## Crystals that contain tin: volume per atom, longitudinal speed of sound and elastic constant C13

We look at 12 crystals that contain tin. Their volume per atom, longitudinal speed of sound and elastic constant C13 were calculated with PET-OMat-S. The code was UPET.

| crystal | structure | volume per atom (Å³) | longitudinal speed of sound (km/s) | C13 (GPa) |
|---|---|---|---|---|
| CoSnO3 | R3c | 11.7 | 6.4 | 114 |
| Si12Sn3C | P3m1 | 21.1 | 6.3 | 37 |
| LiSnBO4 | I-4 | 11.5 | 5.7 | 57 |
| ZnRu2Sn | P4/mmm | 15.3 | 5.1 | 130 |
| LaRu3Sn2 | P6/mmm | 20.3 | 4.7 | 102 |
| Si3GeSn2 | P3m1 | 25.9 | 4.4 | 47 |
| Ge7Sn5 | R3 | 29.0 | 4.1 | 19 |
| Ni2Cu3AgSn2 | R3m | 14.7 | 4.0 | 84 |
| CoCuSnBi | P3m1 | 19.2 | 3.6 | 54 |
| Sn5Te4S | I4/mmm | 31.4 | 3.3 | 4 |
| BaCuSn3 | I4mm | 27.6 | 3.2 | 35 |
| CsSnI2Cl | P4/mmm | 44.9 | 2.7 | 7 |

The highest elastic constant C13 in the table belongs to ZnRu2Sn. The lowest belongs to Sn5Te4S. There is a tendency here. A larger volume per atom mostly means a lower elastic constant C13. ZnRu2Sn and LiSnBO4 are one exception. The volume per atom of ZnRu2Sn is larger (15.3 Å³ against 11.5 Å³). But its elastic constant C13 is higher (130 GPa against 57 GPa). The volume per atom of CoSnO3 is 11.7 Å³. For LiSnBO4, it is 11.5 Å³, nearly the same. But the elastic constant C13 values are 114 GPa and 57 GPa.